Crystals of two elements: band gaps

For this exercise, 13 crystals of two elements were calculated with DD-r2SCANH in VASP, and the table gives their band gaps. A relaxation with HSE06+D3 preceded these calculations and provided the crystal structures. Unlike the other columns, the mean atomic mass comes straight from the formula and not from the calculations.

| crystal | structure | mean atomic mass (u) | band gap (eV) |
|---|---|---|---|
| WSe2 | P6_3/mmc | 113.9 | 1.52 |
| SnSe2 | CdI2 type | 92.2 | 1.59 |
| InSe | P6_3/mmc | 96.9 | 1.65 |
| Te2C | Pnma | 89.1 | 2.02 |
| GaSe | P-6m2 | 74.3 | 2.19 |
| NiO2 | CdI2 type | 30.2 | 2.39 |
| HgI | I4/mmm | 163.7 | 2.66 |
| Se2C | Cmce | 56.7 | 4.28 |
| Se2C | Pbcn | 56.7 | 4.28 |
| Se2C | Pnma | 56.7 | 4.41 |
| Se2C | rutile | 56.7 | 4.61 |
| Se2C | Pa-3 | 56.7 | 4.87 |
| CO2 | Pa-3 | 14.7 | 12.23 |

- Crystals with a higher mean atomic mass mostly have a smaller band gap.
- Check HgI and SnSe2 for yourself. HgI has the higher mean atomic mass (163.7 u, against 92.2 u for SnSe2), yet its band gap (2.66 eV) is larger than that of SnSe2 (1.59 eV).
- Splitting the table helps: the 7 crystals that contain carbon average 5.24 eV in band gap, while the others average 2.00 eV.
- The largest band gap in the table is that of CO2, at 12.23 eV. At the other end stands WSe2, with 1.52 eV.